# Crystals that contain nitrogen compared by volumes per atom

Take 10 crystals that contain nitrogen. Their volumes per atom, as listed below, were obtained from LDA calculations in VASP. Keep in mind that the mean atomic mass is not computed. It is fixed by the formula.

<table>
<tr><th>crystal</th><th>structure</th><th>volume per atom (Å³)</th><th>mean atomic mass (u)</th></tr>
<tr><td>FeN</td><td>zinc blende</td><td>9.0</td><td>34.9</td></tr>
<tr><td>BeSiN2</td><td>P-6m2</td><td>9.2</td><td>16.3</td></tr>
<tr><td>Fe4N</td><td>P-43m</td><td>9.6</td><td>47.5</td></tr>
<tr><td>Ti2NbN3</td><td>I4/mmm</td><td>9.7</td><td>38.4</td></tr>
<tr><td>MgSiN2</td><td>Pna2_1</td><td>10.4</td><td>20.1</td></tr>
<tr><td>ZrNb4N5</td><td>R-3m</td><td>10.6</td><td>53.3</td></tr>
<tr><td>YSc3AlN5</td><td>Cm</td><td>11.1</td><td>32.1</td></tr>
<tr><td>Ti4ZnSnN2</td><td>P-6m2</td><td>13.1</td><td>50.4</td></tr>
<tr><td>LaScN2</td><td>P4/mmm</td><td>14.7</td><td>53.0</td></tr>
<tr><td>In4Sb3N</td><td>Amm2</td><td>28.0</td><td>104.8</td></tr>
</table>

The mean atomic mass and the volume per atom tend to move together. A higher mean atomic mass usually comes with a larger volume per atom. There can be exceptions. Fe4N and YSc3AlN5 break the pattern. The mean atomic mass of Fe4N is higher: 47.5 u against 32.1 u. But its volume per atom is smaller: 9.6 Å³ against 11.1 Å³.

FeN and MgSiN2 are another case. Compare the mean atomic mass first: 34.9 u for FeN and 20.1 u for MgSiN2. So FeN has the higher mean atomic mass. Now the volume per atom: 9.0 Å³ for FeN and 10.4 Å³ for MgSiN2. So the volume per atom of FeN is smaller, which goes against the tendency. In the table, In4Sb3N has the largest volume per atom. That value is 28.0 Å³. At the other end sits FeN, with 9.0 Å³.